## The ionisation energy and band gap of films that contain bismuth from calculation

Listed below are the ionisation energy and band gap of 12 films that contain bismuth. All values were calculated with r2SCAN in VASP.

```
crystal            crystal structure    film  ionisation energy (eV)  band gap (eV)
CsNa2Bi(110)                 Heusler  11.5 Å                     2.4           0.44
Na3Bi(0001)                 P6_3/mmc   9.6 Å                     2.9           0.56
La2BiN(100)                   P4/nmm   4.8 Å                     3.2           0.94
Ga4CdBi4S(010)                   R3m   8.9 Å                     4.5           0.74
Al3GaBiAs3(11-20)                R3m   6.2 Å                     5.1           0.28
Cd2Ag3BiO6(010)                 C2/m  10.1 Å                     5.2           0.19
BiS2(001)                       C2/m  22.0 Å                     5.2           1.47
Bi2SeO2(101)                  I4/mmm   3.7 Å                     5.2           1.93
BiSI(010)                       Pnma   4.2 Å                     6.7           2.64
BiPO4(001)                      Cmcm   3.6 Å                     7.4           3.55
BiVO4(001)                    I4_1/a   8.7 Å                     7.5           2.22
NaBiF6(001)                    Fm-3m   8.6 Å                    10.6           3.80
```

The ionisation energy ranges from 2.4 eV for CsNa2Bi(110) to 10.6 eV for NaBiF6(001). As a tendency, a larger band gap is found together with a higher ionisation energy. Compared with La2BiN(100), Cd2Ag3BiO6(010) has the higher ionisation energy (5.2 eV against 3.2 eV), yet its band gap is smaller, at 0.19 eV against 0.94 eV.